### Calculated band gaps of crystals that contain oxygen

Below are band gaps for 10 crystals that contain oxygen, as obtained from calculations with r2SCAN in VASP 6.6.1. Relaxation of the structures had been done separately with PBE. Mean atomic mass is given for reference and is fixed by the formula of each crystal.

| crystal | structure | mean atomic mass (u) | band gap (eV) |
|---|---|---|---|
| Si3CO8 | P3m1 | 19 | 5.65 |
| TiO2 | Pbcn | 27 | 2.98 |
| Ca2NbAlO6 | P4/mmm | 30 | 1.36 |
| Si2GeSnO8 | P1 | 31 | 3.61 |
| NbVO5 | Cm | 32 | 2.10 |
| Sr2ZrNbO6 | P4/mmm | 46 | 0.00 |
| ZrHfNb2O8 | Cm | 49 | 0.00 |
| HfVO4 | Pmc2_1 | 49 | 0.00 |
| BaV2PbO6 | P-6m2 | 54 | 0.37 |
| NbIrW2O8 | Cmmm | 65 | 0.00 |

The data show a tendency for mean atomic mass to decrease as band gap increases: entries with a larger band gap mostly have a lower mean atomic mass. The tendency does not hold for BaV2PbO6 compared with Sr2ZrNbO6. With band gap values of 0.37 eV and 0.00 eV, their mean atomic masses are 54 u and 46 u, so the mean atomic mass of BaV2PbO6 is higher. The mean band gap is 0.69 eV among the 5 crystals that contain niobium and 2.52 eV among the rest.